Computed with MACE-MPA-0+D3(BJ) (MACE): change in volume per atom and distance to the site's neighbours for 11 tin-doped crystals.

```
crystal	crystal structure	defect	change in volume (%)	mean distance to neighbours (Å)
AlGa2SbP2	P3m1	Sn-doped, cell of 24 atoms	3.128	2.581
GaAlN2	P3m1	Sn-doped, cell of 32 atoms	3.059	2.064
AlGaCu2O4	P-3m1	Sn-doped, cell of 32 atoms	3.039	2.065
Al4SbAs2P	P3m1	Sn-doped, cell of 32 atoms	2.539	2.621
AlGaO3	R32	Sn-doped, cell of 40 atoms	2.137	2.072
MgSiAs2	I-42d	Sn-doped, cell of 32 atoms	2.077	2.608
ScAlGa2N4	P-42m	Sn-doped, cell of 32 atoms	1.836	2.090
Ga4As3P	P3m1	Sn-doped, cell of 32 atoms	1.021	2.566
BiI	C2/m	Sn-doped, cell of 24 atoms	0.174	3.070
Y3InN4	R-3m	Sn-doped, cell of 32 atoms	-0.706	2.331
ScAlBi2O6	R3	Sn-doped, cell of 30 atoms	-1.739	2.179
```

In this set, the change in volume per atom shows no clear trend with the distance to the site's neighbours. Sn-doped AlGa2SbP2 and Sn-doped Ga4As3P have nearly the same distance to the site's neighbours (2.581 Å, 2.566 Å) but clearly different change in volume per atom: 3.128 % vs 1.021 %.